**Formation energy, maximum zone-centre phonon frequency without LO shift and density in crystals that contain lanthanum**

I calculated the formation energy, maximum zone-centre phonon frequency without LO shift and density of 13 crystals that contain lanthanum with PET-OMat-S in UPET 0.3.1, and the table below lists the results. The mean atomic mass is not a result of the calculations. It follows directly from the formula.

```
crystal     structure  formation energy (eV/atom)  max. phonon at Γ, no LO shift (cm⁻¹)  density (g/cm³)  mean atomic mass (u)
LaVMo2           P2/m                        0.45                                 236.7              7.9                 95.44
LaOs3Sn2       P6/mmm                        0.14                                 240.2             12.9                157.84
LaMg2Co9         R-3m                       -0.02                                 290.7              7.2                 59.83
LaSmCrGa6       F-43m                       -0.49                                 236.8              7.1                 84.40
LaCoCuGe2       I-4m2                       -0.52                                 232.0              7.5                 81.33
La2ZnAu        P4/mmm                       -0.56                                 108.3              8.4                135.04
La2BeSb2Te      P-6m2                       -0.62                                 727.5              4.7                109.66
La2BeSb2S       P-6m2                       -0.66                                 739.7              4.5                 93.74
LaMgBN         P4/nmm                       -0.71                                1082.7              4.9                 47.01
LaGdPd4         F-43m                       -0.80                                 232.2             10.1                120.31
LaCoPtSi2       I-4m2                       -0.88                                 351.0              8.6                 89.82
LaScGaN3         P3m1                       -0.96                                 566.6              6.3                 49.27
LaPd2P2        I4/mmm                       -1.02                                 365.3              7.7                 82.74
```

On the whole, the density is lower where the maximum zone-centre phonon frequency without LO shift is higher. An exception I find is LaOs3Sn2, whose maximum zone-centre phonon frequency without LO shift (240.2 cm⁻¹) is higher than that of LaCoCuGe2 (232.0 cm⁻¹) while its density (12.9 g/cm³) is higher than that of LaCoCuGe2 (7.5 g/cm³).

Of all entries, LaMgBN comes out with the highest maximum zone-centre phonon frequency without LO shift (1082.7 cm⁻¹), while La2ZnAu has the lowest (108.3 cm⁻¹). The maximum zone-centre phonon frequency without LO shift hardly differs between LaVMo2 (236.7 cm⁻¹) and LaOs3Sn2 (240.2 cm⁻¹), while the density does, 7.9 g/cm³ against 12.9 g/cm³.